The table lists the bulk modulus and mean nearest-neighbour distance of 12 crystals with the bcc structure, calculated with PET-OMat-S in UPET.

```
crystal  bulk modulus (GPa)  mean nearest-neighbour distance (Å)
Fe                   122.51                               2.4547
Sr                    11.11                               4.1186
Na                     7.94                               3.6337
Li                    13.14                               2.9693
Cr                   203.84                               2.4681
K                      3.95                               4.5575
Sb                    61.59                               3.2843
W                    293.00                               2.7590
Ta                   187.34                               2.8727
Tl                    26.27                               3.4421
Mo                   246.41                               2.7373
V                    165.94                               2.5939
```

In the table, the highest bulk modulus belongs to W (293.00 GPa) and the lowest bulk modulus to K (3.95 GPa). As a tendency, crystals whose mean nearest-neighbour distance is larger have a lower bulk modulus. A counterexample is W, whose mean nearest-neighbour distance of 2.7590 Å is larger than the 2.4547 Å of Fe, while its bulk modulus, 293.00 GPa, is higher than the 122.51 GPa found for Fe.